# The densities of crystals that contain aluminium

In the table below are the densities of 8 crystals that contain aluminium. These values were not taken from elsewhere but calculated by us with r2SCAN-L in VASP 6.6.1. No calculation stands behind the mean atomic mass, which we obtained from the formula of each crystal.

<table>
<tr><th>crystal</th><th>density (g/cm³)</th><th>mean atomic mass (u)</th></tr>
<tr><td>AlNi2 (I4/mmm)</td><td>7.0</td><td>48.1</td></tr>
<tr><td>Al3Ni2Rh (P4/mmm)</td><td>6.8</td><td>50.2</td></tr>
<tr><td>AlGaInSb3 (I4mm)</td><td>5.9</td><td>96.1</td></tr>
<tr><td>AlGaInAs3 (I4mm)</td><td>5.5</td><td>72.7</td></tr>
<tr><td>Ti6AlSnC2 (Fm-3m)</td><td>5.1</td><td>45.7</td></tr>
<tr><td>AlGa2InAs4 (P-42m)</td><td>5.0</td><td>72.6</td></tr>
<tr><td>Al2TeS (P4/mmm)</td><td>4.2</td><td>53.4</td></tr>
<tr><td>Al3AsN2 (I-4m2)</td><td>3.7</td><td>30.6</td></tr>
</table>

Of all the entries, AlNi2 shows the highest density, namely 7.0 g/cm³, and Al3AsN2 the lowest, namely 3.7 g/cm³. Knowing the density of a crystal in this table tells us little about its mean atomic mass. On average, the density is 4.7 g/cm³ among the 3 crystals that contain arsenic, compared with 5.8 g/cm³ among the rest of the table. Whether each of these crystals can be prepared is not something the calculations can answer, and a number of them exist only on paper.